# Computed band gaps for crystals that contain oxygen

We calculated the band gaps of 12 crystals that contain oxygen with PBE, running the calculations in VASP. The table gathers the results. Before these calculations, the crystal structures had been relaxed with a different method, PBEsol. The mean atomic mass was not calculated in the usual sense. You can get it from the formula alone.

| crystal | mean atomic mass (u) | band gap (eV) |
|---|---|---|
| HfV3O8 (C2/m) | 38.28 | 0.00 |
| Ba2ScCu3O7 (Pmmm) | 47.87 | 0.00 |
| Ba3Mn2RuO9 (R3m) | 51.13 | 0.00 |
| LiNbP3HO10 (C2) | 22.11 | 0.00 |
| CaTaO3 (cubic perovskite) | 53.80 | 0.00 |
| SnSO (P2_13) | 55.59 | 0.26 |
| Sb2O3 (Pccn) | 58.30 | 2.02 |
| HfPbO3 (I4/m) | 86.74 | 2.34 |
| KAlO2 (Fd-3m) | 24.52 | 2.96 |
| Si3SnO8 (R3m) | 27.58 | 3.18 |
| Si3GeO8 (P321) | 23.74 | 3.88 |
| HfSiO4 (P2_1) | 45.10 | 4.74 |

Plotting band gap against mean atomic mass for these crystals would give no clear trend. A mean band gap of 3.93 eV for the 3 crystals that contain silicon stands against 0.84 eV for all the others. We cannot tell from these calculations whether all of the crystals can be made. Some of them exist only on paper.